The table lists 10 films that contain calcium. For each one it gives the electron affinity, mean nearest-neighbour distance and surface energy. All values were calculated with r2SCAN in VASP.

```
crystal	crystal structure	film	electron affinity (eV)	mean nearest-neighbour distance (Å)	surface energy (J/m²)
CaI2(001)	Pnnm	6.8 Å	2.17	3.0402	0.320
Ca2Ge(010)	Pnma	9.6 Å	2.63	2.9464	0.815
CaSe(110)	rock salt	6.2 Å	2.56	2.9214	0.964
SrCaPCl(110)	P4/mmm	12.1 Å	2.45	2.8791	0.335
Ca2TeSe(11-20)	R3m	7.1 Å	2.39	2.8337	0.428
CaSiGe(11-20)	R3m	9.7 Å	3.15	2.5998	1.020
CaZrNi2Sb2(11-20)	R3m	6.5 Å	3.75	2.5722	1.337
CaBe2As2(11-20)	P-3m1	5.8 Å	3.23	2.3661	0.766
CaZnF4(001)	I4_1/a	8.2 Å	2.82	1.9776	0.611
CaSO4(001)	Cmcm	10.5 Å	1.15	1.6164	0.434
```

Compare the electron affinity and surface energy columns. Mostly, where the electron affinity is larger, the surface energy is higher too. Not all crystals follow it. SrCaPCl(110) has a larger electron affinity than CaSO4(001), 2.45 eV versus 1.15 eV. Its surface energy, however, is lower: 0.335 J/m² versus 0.434 J/m². The surface energy is highest for CaZrNi2Sb2(11-20) (1.337 J/m²) and lowest for CaI2(001) (0.320 J/m²).